# Calculated band gaps of crystals of space group I-4m2 that contain antimony

Calculations with LAK, run in VASP 6.6.1, supplied the band gaps of the 9 crystals of space group I-4m2 that contain antimony collected in the table below. The crystal structures used here had previously been brought to equilibrium with PBEsol. The mean atomic mass does not come from the calculations at all but simply from the composition in the formula.

| crystal | band gap (eV) | mean atomic mass (u) |
|---|---|---|
| In2CuSbS2 | 0.000 | 79.84 |
| Al3SbAs2 | 1.761 | 58.76 |
| InSi2SbO8 | 2.105 | 35.06 |
| GaIn2Sb3 | 0.319 | 110.77 |
| Al3Sb2P | 1.440 | 59.24 |
| GeBiSbSe4 | 0.000 | 102.75 |
| In3Sb2As | 0.270 | 110.48 |
| AlIn2Sb3 | 0.946 | 103.65 |
| Al5Sb3As2 | 1.408 | 65.00 |

Broadly speaking, a higher mean atomic mass goes hand in hand with a smaller band gap in this table. GaIn2Sb3 and In2CuSbS2 go against the tendency: GaIn2Sb3 has the higher mean atomic mass of the two (110.77 u against 79.84 u), while its band gap is larger (0.319 eV against 0.000 eV).

GeBiSbSe4 and AlIn2Sb3 are almost identical in mean atomic mass, at 102.75 u and 103.65 u, yet their band gap differs clearly: 0.000 eV against 0.946 eV. The 4 crystals in the table that contain aluminium have a mean band gap of 1.389 eV, compared with 0.539 eV for the rest.